### Table of density and volume per atom for crystals of space group R3m that contain nitrogen

For 10 crystals of space group R3m that contain nitrogen, we calculated the density and volume per atom with WC in SIESTA, and the results are gathered in the table below.

| crystal | density (g/cm³) | volume per atom (Å³) |
|---|---|---|
| Sc4In3N7 | 6.2 | 11.9 |
| Ge2SnN4 | 6.6 | 11.4 |
| InAlN2 | 5.4 | 13.1 |
| TiGe2N4 | 5.6 | 10.6 |
| Zr2Nb2VN5 | 7.6 | 10.7 |
| AlInSbN | 5.3 | 21.8 |
| ZrVSiN | 5.7 | 13.3 |
| CuCSN | 3.0 | 17.0 |
| MgGeN2 | 4.2 | 12.3 |
| HfTiCN | 9.6 | 10.9 |

- Crystals with a larger volume per atom mostly have a lower density, although this is a tendency rather than a strict rule.
- An exception appears with Ge2SnN4 and TiGe2N4. The density of Ge2SnN4 is higher (6.6 g/cm³, against 5.6 g/cm³ for TiGe2N4), even though Ge2SnN4 has the larger volume per atom (11.4 Å³, against 10.6 Å³).
- Why is Ge2SnN4 denser than TiGe2N4 when its volume per atom is larger? Density is the mean atomic mass over the volume per atom, and the mean atomic mass of Ge2SnN4 is 45.71 u, against 35.59 u for TiGe2N4. The heavier atoms fully account for the higher density.
- The volume per atom ranges from 10.6 Å³ for TiGe2N4 up to 21.8 Å³ for AlInSbN.
- The mean volume per atom is 15.6 Å³ among the 3 crystals that contain indium and 12.3 Å³ among the rest.